Calculations with LDA in GPAW gave the lattice parameter a, formation energy and density of 11 crystals with the zinc-blende structure. The table shows the results.

```
crystal  a (Å)  formation energy (eV/atom)  density (g/cm³)
AlN      4.351                      -1.672            3.306
BN       3.579                      -1.572            3.596
NbN      4.674                      -1.082            6.956
LiO      4.345                      -0.845            1.858
GaN      4.516                      -0.708            6.038
MoN      4.561                      -0.425            7.699
HgO      5.145                      -0.411           10.565
InN      4.929                      -0.171            7.144
PtGe     5.500                      -0.118           10.685
BAs      4.739                      -0.033            5.350
GaTe     6.407                       0.039            4.982
```

GaTe has the highest formation energy in the table, 0.039 eV/atom. AlN has the lowest, -1.672 eV/atom. The lattice parameter a and the formation energy tend to rise together. A larger lattice parameter a usually goes with a higher formation energy. NbN and GaN go against this trend. NbN has the larger lattice parameter a of the two, 4.674 Å against 4.516 Å. Yet its formation energy is lower: -1.082 eV/atom against -0.708 eV/atom. The series BN -1.572 eV/atom, AlN -1.672 eV/atom, GaN -0.708 eV/atom, InN -0.171 eV/atom changes one element down a group. Its formation energy follows no single direction.